The table below lists formation energy, density of states near the Fermi level and band gap for 7 crystals that contain cadmium. These are calculated values, obtained with PBE using GPAW.

| crystal | formation energy (eV/atom) | DOS within 0.2 eV of the Fermi level (states/eV per atom) | band gap (eV) |
|---|---|---|---|
| CdSb (NiAs type) | 0.1160 | 0.50 | 0.00 |
| Sr3Cd (Fm-3m) | -0.0214 | 1.00 | 0.00 |
| Lu6CdAu (Pm-3) | -0.1173 | 1.23 | 0.00 |
| Cd3TeSe2 (Immm) | -0.4003 | 0.22 | 0.00 |
| MgCdSn2Se4 (Cmmm) | -0.5955 | 0.15 | 0.00 |
| CdPbSeS (P4/mmm) | -0.4427 | 0.15 | 0.00 |
| CaCdSn2 (P4/mmm) | -0.3536 | 0.46 | 0.00 |

Of all the entries, CdSb comes out with the highest formation energy (0.1160 eV/atom) and MgCdSn2Se4 with the lowest (-0.5955 eV/atom). In most cases, a crystal whose formation energy is higher also has a density of states near the Fermi level that is higher.

The trend does not hold everywhere. CdSb has a higher formation energy than Lu6CdAu (0.1160 eV/atom vs. -0.1173 eV/atom), and still its density of states near the Fermi level (0.50 states/eV per atom) is lower than that of Lu6CdAu (1.23 states/eV per atom). The mean formation energy is -0.4795 eV/atom for the 3 crystals that contain selenium and -0.0941 eV/atom for all the others.